# Table of maximum atomic spin moments: crystals of space group P4/mmm

Calculated with WC in FLEUR: maximum atomic spin moments of 15 crystals of space group P4/mmm. These calculations used structures already relaxed with r2SCAN. The formula alone gives the mean atomic mass. It is not an output of the calculations.

| crystal | mean atomic mass (u) | max. spin moment of an atom (μB) |
|---|---|---|
| Mn2CoPd | 68.81 | 3.43 |
| TaFePb2O6 | 74.72 | 3.30 |
| Mn2CoNi | 56.88 | 3.18 |
| MnNi6Sn | 65.73 | 3.17 |
| FeNi6Sn | 65.84 | 2.89 |
| Fe3Co2Ni | 57.35 | 2.77 |
| Mn2AlCo4Ge | 55.65 | 2.77 |
| FeNi | 57.27 | 2.64 |
| Mn4Al5Co | 41.36 | 2.41 |
| TiCrN2 | 31.97 | 2.28 |
| Ti3CrN4 | 31.45 | 2.24 |
| Mn5Al4Ga | 45.23 | 2.19 |
| CoNi6Sn | 66.23 | 1.79 |
| MnGa2 | 64.79 | 1.64 |
| Ni6PtSn | 83.24 | 0.71 |

Sorting by mean atomic mass does not bring out any clear order in maximum atomic spin moment. MnNi6Sn and CoNi6Sn have nearly the same mean atomic mass, 65.73 u and 66.23 u. Their maximum atomic spin moment differs clearly: 3.17 μB against 1.79 μB.